### Calculated degree of spin polarisation near the Fermi level and maximum atomic spin moment for crystals that contain iron

This table holds calculated values of degree of spin polarisation near the Fermi level and maximum atomic spin moment for 12 crystals that contain iron. The calculations used revTPSS and were run in VASP. Structures used here come from earlier relaxations with PBEsol. Unlike the other columns, the mean atomic mass comes from the formula and not from the calculations.

| crystal | degree of spin polarisation (%) | max. spin moment of an atom (μB) | mean atomic mass (u) |
|---|---|---|---|
| Fe2CoPd (P4/mmm) | 57 | 2.9 | 69.26 |
| MnFe2Ni5Pt2 (P4mm) | 49 | 3.4 | 85.03 |
| Fe2Pb (P6_3/mmc) | 64 | 2.7 | 106.30 |
| Ba2NbFeO6 (P4/mmm) | 43 | 3.6 | 51.94 |
| Fe3Ni (Cu3Au type) | 6 | 2.1 | 56.56 |
| FeCo2Pd2 (R3m) | 62 | 2.8 | 77.31 |
| FeSe3C (R-3c) | 17 | 1.5 | 60.95 |
| FeCoNi3Pd3 (P-4m2) | 70 | 3.1 | 76.26 |
| Fe6NiAg (P-6m2) | 46 | 2.5 | 62.70 |
| MnFeNi3Pd3 (P2/m) | 48 | 3.6 | 75.77 |
| MnFeNi3Pd3 (P-4m2) | 41 | 3.7 | 75.77 |
| Fe2Ge (P6_3/mmc) | 39 | 2.4 | 61.44 |

As the degree of spin polarisation near the Fermi level grows, the mean atomic mass tends to grow with it, though not in every case. Ba2NbFeO6 and FeSe3C go against this tendency. Ba2NbFeO6 has the higher degree of spin polarisation near the Fermi level (43 % against 17 %), yet its mean atomic mass, 51.94 u, is lower than that of FeSe3C, 60.95 u. A further exception is FeCoNi3Pd3: its degree of spin polarisation near the Fermi level of 70 % is higher than the 49 % of MnFe2Ni5Pt2, yet its mean atomic mass (76.26 u) is lower than that of MnFe2Ni5Pt2 (85.03 u). The degree of spin polarisation near the Fermi level is highest for FeCoNi3Pd3 at 70 % and lowest for Fe3Ni at 6 %.